**Computed elastic constant C13, minimum optical phonon frequency and elastic constant C44 of crystals of three elements**

The table lists 11 crystals of three elements with their elastic constant C13, minimum optical phonon frequency and elastic constant C44. We calculated these values with PBEsol, using the unnamed plane-wave code.

```json
[
  {"crystal": "Zn2SnS3", "structure": "P-3m1", "C13 (GPa)": 59.6, "min. optical phonon at Γ (cm⁻¹)": 51.88, "C44 (GPa)": 40.04},
  {"crystal": "MoSnO4", "structure": "I4_1md", "C13 (GPa)": 161.9, "min. optical phonon at Γ (cm⁻¹)": 117.70, "C44 (GPa)": 95.61},
  {"crystal": "HfMoSi", "structure": "P3m1", "C13 (GPa)": 136.3, "min. optical phonon at Γ (cm⁻¹)": 127.02, "C44 (GPa)": 80.06},
  {"crystal": "In6AsP5", "structure": "P3m1", "C13 (GPa)": 36.9, "min. optical phonon at Γ (cm⁻¹)": 31.34, "C44 (GPa)": 27.39},
  {"crystal": "InCuSe2", "structure": "I-42d", "C13 (GPa)": 54.3, "min. optical phonon at Γ (cm⁻¹)": 56.37, "C44 (GPa)": 32.35},
  {"crystal": "Ti2CO", "structure": "R-3m", "C13 (GPa)": 146.1, "min. optical phonon at Γ (cm⁻¹)": 246.45, "C44 (GPa)": 152.14},
  {"crystal": "InBP2", "structure": "P-4m2", "C13 (GPa)": 70.4, "min. optical phonon at Γ (cm⁻¹)": 113.30, "C44 (GPa)": 69.11},
  {"crystal": "HfTiGe", "structure": "P4/nmm", "C13 (GPa)": 79.2, "min. optical phonon at Γ (cm⁻¹)": 98.47, "C44 (GPa)": 51.45},
  {"crystal": "ScGaAu", "structure": "P6_3mc", "C13 (GPa)": 72.7, "min. optical phonon at Γ (cm⁻¹)": 56.45, "C44 (GPa)": 47.87},
  {"crystal": "NbNiGe", "structure": "P6_3mc", "C13 (GPa)": 122.2, "min. optical phonon at Γ (cm⁻¹)": 140.35, "C44 (GPa)": 92.18},
  {"crystal": "Mg4BeSe5", "structure": "I-4", "C13 (GPa)": 45.0, "min. optical phonon at Γ (cm⁻¹)": 83.45, "C44 (GPa)": 26.63}
]
```

A higher elastic constant C44 usually goes with a higher minimum optical phonon frequency in this set. An exception appears for Zn2SnS3 and Mg4BeSe5. Their elastic constants C44 are 40.04 GPa and 26.63 GPa, so the elastic constant C44 of Zn2SnS3 is higher. Their minimum optical phonon frequencies are 51.88 cm⁻¹ and 83.45 cm⁻¹, so the minimum optical phonon frequency of Zn2SnS3 is lower. The minimum optical phonon frequency spans from 31.34 cm⁻¹ for In6AsP5 to 246.45 cm⁻¹ for Ti2CO.